## Crystals that contain tellurium: computed transverse speed of sound and Poisson's ratio

The calculations covered 15 crystals that contain tellurium. They were done in SIESTA 5.4.2 with vdW-DF-cx. The table records the transverse speed of sound and Poisson's ratio for each.

| crystal | transverse speed of sound (km/s) | Poisson's ratio |
|---|---|---|
| Mg3Te2Se (Immm) | 2.9 | 0.2189 |
| Al3CuP2Te2 (P-4m2) | 2.8 | 0.3043 |
| MgTe (rock salt) | 2.7 | 0.2183 |
| GeTe (R3m) | 2.5 | 0.2188 |
| Zn4Te3Se (P-43m) | 2.1 | 0.3148 |
| Zn4TeSe3 (P-43m) | 2.1 | 0.3300 |
| CdTe (rock salt) | 1.9 | 0.3118 |
| KNaAl2Te4 (I422) | 1.9 | 0.2483 |
| PbTe (rock salt) | 1.8 | 0.2449 |
| NaGa2TlTe4 (I422) | 1.7 | 0.2653 |
| GaAgTe2 (P-4m2) | 1.7 | 0.3652 |
| In2CdTe4 (I-4) | 1.5 | 0.2930 |
| CdTe (zinc blende) | 1.4 | 0.3823 |
| Cd4Te3Se (P-43m) | 1.4 | 0.3936 |
| HgPbTe2 (R-3m) | 1.3 | 0.3652 |

The transverse speed of sound ranged from 1.3 km/s for HgPbTe2 to 2.9 km/s for Mg3Te2Se. A higher Poisson's ratio generally went with a lower transverse speed of sound. This was a tendency, not a strict rule. An exception appeared with Zn4TeSe3. Its Poisson's ratio of 0.3300 exceeded the 0.2653 of NaGa2TlTe4. Its transverse speed of sound of 2.1 km/s was nonetheless higher than that of NaGa2TlTe4, which was 1.7 km/s. Among the crystals that contain cadmium, 4 in all, the transverse speed of sound averaged 1.5 km/s. The remaining crystals averaged 2.1 km/s.